# Calculated density, minimum direct gap and volume per atom of crystals of two elements

We calculated the density, minimum direct gap and volume per atom of 15 crystals of two elements with revTPSS, using VASP, and collected the results in the table below. The mean atomic mass column is derived from the formula alone and is not part of the computed results.

| crystal | structure | density (g/cm³) | mean atomic mass (u) | minimum direct gap (eV) | volume per atom (Å³) |
|---|---|---|---|---|---|
| TlI | Cmcm | 7.07 | 166 | 2.11 | 38.9 |
| HfC | zinc blende | 10.04 | 95 | 0.22 | 15.8 |
| CuI | zinc blende | 5.88 | 95 | 1.37 | 26.9 |
| SiGe3 | R3m | 4.57 | 61 | 0.42 | 22.3 |
| SnS2 | Fd-3m | 4.31 | 61 | 1.39 | 23.5 |
| NaBr | rock salt | 3.18 | 51 | 4.47 | 26.9 |
| ZnO | zinc blende | 5.66 | 41 | 0.57 | 11.9 |
| Si3Ge | P3m1 | 3.14 | 39 | 0.75 | 20.8 |
| Li3Sb | Fm-3m | 3.47 | 36 | 2.79 | 17.1 |
| TiO2 | P4_2/mnm | 4.16 | 27 | 1.93 | 10.6 |
| Al2O3 | R3m | 3.69 | 20 | 4.11 | 9.2 |
| SiC | zinc blende | 3.22 | 20 | 4.39 | 10.3 |
| SiO2 | P3_221 | 2.52 | 20 | 6.27 | 13.2 |
| BN | zinc blende | 3.48 | 12 | 9.20 | 5.9 |
| Li2O | Pn-3m | 1.38 | 10 | 3.22 | 12.0 |

- Crystals with a larger volume per atom tend to have a higher mean atomic mass as well, though not in every case.
- One exception is NaBr compared with HfC: NaBr has the larger volume per atom of the two (26.9 Å³ against 15.8 Å³), yet its mean atomic mass is lower (51 u against 95 u).
- The largest volume per atom in the table belongs to TlI (38.9 Å³), and the smallest to BN (5.9 Å³).